For 17 crystals of four elements, the band gaps were calculated with HSE06, using VASP 6.6.1, and are given in the following table. Structural relaxation preceded the calculations and was carried out with PBEsol. The column of mean atomic masses does not derive from the calculations. It follows from the composition given by the formula.

| crystal | structure | mean atomic mass (u) | band gap (eV) |
|---|---|---|---|
| Al2BAsP2 | P3m1 | 34 | 1.69 |
| Cs2LiGaCl6 | P4/mmm | 56 | 1.89 |
| GaFeSb2O6 | R3 | 47 | 2.77 |
| HfTiSO | P3m1 | 69 | 0.00 |
| AlFe2BiO6 | R3 | 44 | 2.71 |
| SiGePb2O8 | Pmmm | 54 | 0.73 |
| K2TaNbO6 | Fm-3m | 45 | 3.10 |
| Cs2MnH3F3 | Fmm2 | 42 | 3.11 |
| Al5InAs2P4 | Cm | 44 | 2.46 |
| CoCu2PbSe4 | I-42m | 89 | 0.00 |
| AlGaCu2O4 | P-3m1 | 36 | 2.87 |
| Sr2NbRuO6 | P4/mbm | 47 | 0.00 |
| MgZn3Ge2O8 | R-3m | 35 | 3.59 |
| Y2ScAlO6 | P-6m2 | 35 | 4.90 |
| LaYAl2O6 | P4/mmm | 38 | 4.62 |
| Ga4SbAs2P | I-42m | 73 | 1.36 |
| Al2GaSbAs2 | P3m1 | 66 | 0.69 |

A larger band gap goes, as a rule, with a lower mean atomic mass. Of K2TaNbO6 and Al2BAsP2, it is K2TaNbO6 that has the larger band gap (3.10 eV, against 1.69 eV for Al2BAsP2). Its mean atomic mass, however, is higher: 45 u against 34 u.